# The band gaps of crystals of space group Pm that contain nitrogen compared

Consider the 16 crystals of space group Pm that contain nitrogen in the table below, whose band gaps have been obtained from PBEsol calculations run in GPAW. Note that the column for the mean atomic mass comes from the formula alone and not from the calculations.

| crystal | mean atomic mass (u) | band gap (eV) |
|---|---|---|
| Hf3Ti2WN6 | 75 | 0.000 |
| Zr2TaNbC2N2 | 64 | 0.000 |
| Zr4HfAlN6 | 55 | 0.000 |
| Ga4AsPN2 | 52 | 0.000 |
| Al2In2AsN3 | 50 | 0.000 |
| In2B2AsPN2 | 48 | 0.000 |
| HfSi2Ge3N8 | 40 | 2.374 |
| ZnAl2SnN4 | 37 | 0.796 |
| ScAl2InN4 | 34 | 2.207 |
| Ti3CrCN3 | 31 | 0.000 |
| ZnAl2GeN4 | 31 | 1.467 |
| Zn3Al2Si3N8 | 28 | 1.938 |
| YScAl4N6 | 27 | 1.200 |
| ZnAl2SiN4 | 25 | 2.394 |
| Ti3Si3N8 | 24 | 1.565 |
| Al5GaN6 | 24 | 3.083 |

Along ZnAl2SiN4 2.394 eV, ZnAl2GeN4 1.467 eV, ZnAl2SnN4 0.796 eV, where only one element is exchanged for its heavier neighbour in the same group, the band gap goes down each time. As a rule, though not without exceptions, a larger band gap goes together with a lower mean atomic mass in this table.

HfSi2Ge3N8 and YScAl4N6 go against this tendency. HfSi2Ge3N8 has the larger band gap (2.374 eV against 1.200 eV), yet its mean atomic mass is higher: 40 u against 27 u. The 4 crystals that contain silicon have a mean band gap of 2.068 eV, while the others average 0.729 eV.